# Crystals that contain zinc: mean nearest-neighbour distance and minimum direct gap

For 13 crystals that contain zinc, the mean nearest-neighbour distance and minimum direct gap were calculated with WC, using SIESTA, and are given below. The column of mean atomic mass was derived from the formulas alone.

| crystal | structure | mean atomic mass (u) | mean nearest-neighbour distance (Å) | minimum direct gap (eV) |
|---|---|---|---|---|
| Mg5ZnS6 | C2/m | 32 | 2.580 | 2.21 |
| MgZnTe2 | R3m | 86 | 2.681 | 1.62 |
| Zn2AlInO5 | P6_3/mmc | 39 | 1.954 | 1.71 |
| ZnS | NiAs type | 49 | 2.541 | 1.87 |
| ZnF2 | rutile | 34 | 2.032 | 3.92 |
| ZnSnN2 | Pna2_1 | 53 | 2.052 | 0.22 |
| K4ZnP2 | C222_1 | 41 | 2.843 | 1.20 |
| Mg2ZnCdO4 | P3m1 | 36 | 2.002 | 0.88 |
| ScZnInO4 | R3m | 41 | 2.032 | 1.83 |
| Zn4Hg4Se3S5 | Cm | 91 | 2.392 | 0.62 |
| ZnSO4 | F-43m | 27 | 1.558 | 4.49 |
| ZnSe2 | Pa-3 | 74 | 2.504 | 0.89 |
| Zn3CdS4 | P3m1 | 55 | 2.338 | 1.68 |

No crystal in the table had a minimum direct gap above that of ZnSO4, which was 4.49 eV, or below that of ZnSnN2, which was 0.22 eV. Crystals with a higher mean atomic mass mostly had a smaller minimum direct gap. The tendency did not hold for ZnS and Mg2ZnCdO4. ZnS had a mean atomic mass of 49 u and a minimum direct gap of 1.87 eV, while Mg2ZnCdO4 had 36 u and 0.88 eV, so the higher mean atomic mass came with the larger minimum direct gap.